### Calculated effective electron mass and mean nearest-neighbour distance of single layers

Each row holds one of 11 single layers. The columns give the effective electron mass and mean nearest-neighbour distance, calculated with PBE in CP2K.

| crystal | electron mass (mₑ) | mean nearest-neighbour distance (Å) |
|---|---|---|
| ZnHgBr4 | 0.40 | 2.700 |
| V2MoO8 | 0.93 | 1.726 |
| WS2 | 0.30 | 2.416 |
| SrO | 0.72 | 2.485 |
| Bi2Te2S | 0.10 | 3.052 |
| TiPt2Te2Se4 | 0.66 | 2.569 |
| TeO2 | 0.51 | 1.996 |
| W2TeSe3 | 0.39 | 2.583 |
| InSe | 0.37 | 2.690 |
| ZrS2 | 0.49 | 2.576 |
| Sb4Te3S3 | 0.14 | 2.758 |

Crystals with a larger effective electron mass mostly have a smaller mean nearest-neighbour distance. This is a tendency, and exceptions occur. ZnHgBr4 and WS2 form an exception. The effective electron mass of ZnHgBr4 is 0.40 mₑ, against 0.30 mₑ for WS2. The mean nearest-neighbour distance of ZnHgBr4 is 2.700 Å, which is larger than the 2.416 Å of WS2.